Current results on lattice parameter c, volume per atom and formation energy for crystals of space group P2_1/c that contain arsenic

The table below lists the lattice parameter c, volume per atom and formation energy I have calculated so far for 9 crystals of space group P2_1/c that contain arsenic, using r2SCAN in VASP 6.6.1.

```
crystal	c (Å)	volume per atom (Å³)	formation energy (eV/atom)
TaAsO	5.490	15.507	-1.393
SrVAs2	7.751	27.491	-0.806
IrAs2	6.193	17.673	-0.574
PdPtAs4	6.017	18.162	-0.485
NiPtAs4	5.894	17.024	-0.425
AgPbAsS3	7.394	23.612	-0.357
MgAs2P2	7.800	21.587	-0.320
MgAs4	8.048	23.402	-0.311
RuAs4	7.514	18.875	-0.222
```

Of the crystals in the table, MgAs4 has the largest lattice parameter c (8.048 Å) and TaAsO the smallest lattice parameter c (5.490 Å). I see a general tendency for a larger lattice parameter c to go with a larger volume per atom.

The trend fails for MgAs2P2 and AgPbAsS3. MgAs2P2 leads in lattice parameter c, 7.800 Å to 7.394 Å, and yet its volume per atom of 21.587 Å³ is smaller than the 23.612 Å³ of AgPbAsS3. I see a further case with MgAs4 and SrVAs2: MgAs4 has the larger lattice parameter c (8.048 Å, compared with 7.751 Å for SrVAs2), but its volume per atom is smaller, at 23.402 Å³ against 27.491 Å³. I compared SrVAs2 and MgAs2P2, whose lattice parameter c is almost the same at 7.751 Å and 7.800 Å. Their volume per atom, however, is clearly different, 27.491 Å³ for the first and 21.587 Å³ for the second.